**A computational survey of minimum optical phonon frequency and maximum zone-centre phonon frequency without LO shift in crystals of space group P4/mmm**

The table below summarises the minimum optical phonon frequency and maximum zone-centre phonon frequency without LO shift of 7 crystals of space group P4/mmm. All values were obtained from PET-OMat-S calculations performed in UPET.

```
crystal    min. optical phonon at Γ (cm⁻¹)  max. phonon at Γ, no LO shift (cm⁻¹)
SbAs                                    42                                  75.5
BaPd2Sb2                                46                                 174.3
Fe3Pd2Pt                                70                                 241.3
NaBiS2                                -190                                 254.0
Ti2Al9W                                 88                                 337.0
Na4Ca2CS2                              -96                                 351.2
Li5MgP                                  70                                 427.3
```

Values of the minimum optical phonon frequency range from -190 cm⁻¹ for NaBiS2 to 88 cm⁻¹ for Ti2Al9W. For the crystals listed, knowledge of the minimum optical phonon frequency gives little indication of the maximum zone-centre phonon frequency without LO shift.

The phonon frequencies are tabulated with imaginary values shown as negative numbers. Any such value indicates instability of the structure in its present form.